**Calculated mean nearest-neighbour distance and density of crystals that contain germanium**

Listed here are the mean nearest-neighbour distance and density of 9 crystals that contain germanium, as obtained from SevenNet-0 calculations run in SevenNet 0.13.0. The mean atomic mass column needs no calculation, since it follows from the formula alone.

| crystal | structure | mean atomic mass (u) | mean nearest-neighbour distance (Å) | density (g/cm³) |
|---|---|---|---|---|
| ZrHfSiGeO8 | Pmmm | 42 | 1.93 | 6.20 |
| Si6GeSn | P-42m | 45 | 2.40 | 3.38 |
| Cu2GeS3 | Cc | 49 | 2.27 | 4.36 |
| Ge2SnC3 | P3m1 | 50 | 2.03 | 6.07 |
| SiGePb2O8 | C2/m | 54 | 1.89 | 7.70 |
| HfGe2N4 | Cc | 54 | 1.87 | 7.43 |
| Ge3C | C2/m | 57 | 1.92 | 5.49 |
| SrLuAl4Ge4 | P2/m | 66 | 2.64 | 5.00 |
| CdGeAs2 | Amm2 | 84 | 2.51 | 5.19 |

The mean nearest-neighbour distance ranges from 1.87 Å for HfGe2N4 to 2.64 Å for SrLuAl4Ge4. In most cases, the crystals with a larger mean nearest-neighbour distance are those with a lower density. Compare SrLuAl4Ge4 with Si6GeSn. The mean nearest-neighbour distance of SrLuAl4Ge4 is larger (2.64 Å against 2.40 Å), while its density is higher (5.00 g/cm³ against 3.38 g/cm³), contrary to the tendency. SiGePb2O8 and Ge3C have nearly the same mean nearest-neighbour distance (1.89 Å and 1.92 Å) but clearly different density (7.70 g/cm³ and 5.49 g/cm³).